The table lists the Young's modulus, elastic constant C33 and minimum optical phonon frequency of 11 crystals of three elements, calculated with PET-OMat-S in UPET.

| crystal | structure | Young's modulus (GPa) | C33 (GPa) | min. optical phonon at Γ (cm⁻¹) |
|---|---|---|---|---|
| Na6SiTe | P-6m2 | 19 | 33.4 | 30.5 |
| MgHgS2 | R3m | 47 | 84.5 | 46.0 |
| Ni3Pt3Sb2 | P-4m2 | 69 | 225.9 | 39.8 |
| GdGa8Ru4 | I4/mmm | 150 | 192.3 | -43.3 |
| ZnSiN2 | R-3m | 209 | 371.0 | 85.2 |
| Ga2InN3 | P3m1 | 210 | 322.2 | 89.7 |
| CoNi3Pt4 | P4mm | 210 | 264.3 | 83.9 |
| MoGe2C3 | P6_3mc | 220 | 376.3 | 57.6 |
| Fe2CoNi5 | P4/mmm | 243 | 262.8 | 138.6 |
| NbCrN2 | P-6m2 | 410 | 670.6 | 204.2 |
| VWB4 | P-6m2 | 524 | 593.2 | 105.8 |

In most cases, the crystals with the higher Young's modulus also have the higher elastic constant C33. Fe2CoNi5 and ZnSiN2 run against this: Fe2CoNi5 has the higher Young's modulus (243 GPa against 209 GPa), yet its elastic constant C33 is lower (262.8 GPa against 371.0 GPa). At 670.6 GPa, the elastic constant C33 of NbCrN2 is the highest in the table. At 33.4 GPa, that of Na6SiTe is the lowest.

Negative entries in the table denote imaginary frequencies. Where one appears, the structure is not stable in this form.